Crystals of space group I4/mmm: calculated basal-plane Drude plasma energy, product of resistivity and mean free path and volume per atom

Using r2SCAN within the unnamed code, we calculated the basal-plane Drude plasma energy, product of resistivity and mean free path and volume per atom of 15 crystals of space group I4/mmm. The results are collected in the table.

```
crystal,basal-plane Drude plasma energy (eV),resistivity × mean free path (×10⁻¹⁶ Ω m²),volume per atom (Å³)
Si3Sn,14.70,4.3,18.0
AuPt2,6.64,6.7,16.0
W2Mo,7.69,8.0,15.8
VMo2,7.21,8.1,14.8
Au,9.15,8.6,17.5
InAg3,8.70,9.0,18.3
CaNi2P2,4.35,12.4,14.1
CaCu2Si2,5.55,12.4,16.0
NbPd2,4.20,13.0,15.9
NbPt2,4.63,13.5,16.2
LaRh2Ge2,3.24,16.6,18.7
CsS2,1.62,20.6,35.5
LiMg2P2,2.96,22.8,19.8
ZrHf2C3,3.31,31.0,12.7
Pt2W,2.63,35.0,15.5
```

- The volume per atom ranges from 12.7 Å³ for ZrHf2C3 to 35.5 Å³ for CsS2.
- The volume per atom and the basal-plane Drude plasma energy do not appear to be correlated in any systematic way for these crystals.
- With volume per atom values of 18.0 Å³ and 18.3 Å³, Si3Sn and InAg3 are nearly matched, yet their basal-plane Drude plasma energy is 14.70 eV and 8.70 eV, respectively.